### Calculated values of distance to the site's neighbours and density of states near the Fermi level for phosphorus-doped crystals that contain arsenic

The following table gives calculated values of the distance to the site's neighbours and density of states near the Fermi level for 8 phosphorus-doped crystals that contain arsenic. All calculations were carried out with PBE in VASP 6.6.1.

```
crystal     crystal structure                     defect  mean distance to neighbours (Å)  DOS within 0.4 eV of the Fermi level (states/eV per atom)
NaLiFe2As2               P4mm  P-doped, cell of 24 atoms                            2.207                                                        0.6
NiAsSe                  P2_13  P-doped, cell of 24 atoms                            2.362                                                        0.5
CuAgAs2Te2             Pmn2_1  P-doped, cell of 24 atoms                            2.393                                                        0.3
TiAs                 P6_3/mmc  P-doped, cell of 32 atoms                            2.563                                                        0.6
Li2Mg3As2S             P4/mmm  P-doped, cell of 32 atoms                            2.569                                                        0.2
Cu4SbAs                  P4mm  P-doped, cell of 24 atoms                            2.598                                                        0.3
Hf3As2S3                P-62m  P-doped, cell of 24 atoms                            2.816                                                        0.2
ZrAs2                    Pnma  P-doped, cell of 24 atoms                            2.849                                                        0.2
```

Among the crystals of the table, P-doped ZrAs2 had the largest distance to the site's neighbours, at 2.849 Å, and P-doped NaLiFe2As2 the smallest, at 2.207 Å. Where the density of states near the Fermi level was higher, the distance to the site's neighbours was mostly smaller. An exception was found in P-doped TiAs and P-doped NiAsSe. Although the density of states near the Fermi level was higher for P-doped TiAs (0.6 states/eV per atom) than for P-doped NiAsSe (0.5 states/eV per atom), the distance to the site's neighbours of P-doped TiAs was larger: 2.563 Å against 2.362 Å.